### Table of mean nearest-neighbour distance, work function and density of states near the Fermi level: films that contain calcium

VASP calculations with PBEsol gave the mean nearest-neighbour distance, work function and density of states near the Fermi level of the 9 films that contain calcium set out in the table.

```
crystal          crystal structure                     film  mean nearest-neighbour distance (Å)  work function (eV)  DOS within 0.2 eV of the Fermi level (states/eV per atom)
Ca2La3(0001)                     –  15 Å, Ca at the surface                                3.651               3.083                                                        2.3
Ba3SrCa(100)                     –  11 Å, Ca at the surface                                4.039               2.595                                                        1.2
CaLa2YCd4(110)                   –   11 Å, Y at the surface                                3.210               3.390                                                        1.0
Ca3Au(010)                    Pnma                    9.7 Å                                2.985               2.694                                                        0.9
Ca2ZnAg(010)                  Amm2                    8.1 Å                                2.849               3.166                                                        0.8
CaPd2SbAs(100)                   –   9 Å, Sb at the surface                                2.604               4.257                                                        0.5
CaGa(100)                     Cmcm                    5.9 Å                                2.827               3.027                                                        0.4
Ca6Mg4N5(11-20)                  –   9 Å, Mg at the surface                                2.145               3.263                                                        0.4
CaCdPb(10-10)                P-62m                   20.0 Å                                3.065               3.257                                                        0.3
```

The density of states near the Fermi level is highest for Ca2La3(0001) (2.3 states/eV per atom) and lowest for CaCdPb(10-10) (0.3 states/eV per atom). On the whole, crystals with a larger mean nearest-neighbour distance also have a higher density of states near the Fermi level. The tendency is not without exceptions. CaCdPb(10-10) goes against this: its mean nearest-neighbour distance is larger than that of CaPd2SbAs(100) (3.065 Å against 2.604 Å), yet its density of states near the Fermi level is lower (0.3 states/eV per atom against 0.5 states/eV per atom).